## Exercise: shear modulus, formation energy and bulk modulus for a set of crystals of space group P2_1/m

Consider the following 6 crystals of space group P2_1/m. Their shear modulus, formation energy and bulk modulus were calculated using SevenNet at the SevenNet-0+D3(BJ) level, and the results are given in the table.

\begin{tabular}{lrrr}
\hline
crystal & shear modulus (GPa) & formation energy (eV/atom) & bulk modulus (GPa) \\
\hline
BiSbTe2Se & 11.4 & -0.2459 & 39.0 \\
Sr2ZnBiP & 13.4 & -0.8320 & 31.6 \\
NaPH4O5 & 17.3 & -1.6910 & 38.4 \\
HfTiBr2N2 & 24.9 & -1.7111 & 41.9 \\
CaMgCd2Cl8 & 10.2 & -1.7774 & 20.2 \\
SrTeO3 & 20.5 & -2.0557 & 44.2 \\
\hline
\end{tabular}

As a general tendency, where the bulk modulus is higher, the shear modulus is higher too. Compare BiSbTe2Se with Sr2ZnBiP: BiSbTe2Se has the higher bulk modulus, 39.0 GPa as against 31.6 GPa, and yet its shear modulus (11.4 GPa) is lower than that of Sr2ZnBiP (13.4 GPa). With bulk moduli of 39.0 GPa and 38.4 GPa, BiSbTe2Se and NaPH4O5 are close in bulk modulus. Their shear moduli, however, are 11.4 GPa and 17.3 GPa respectively.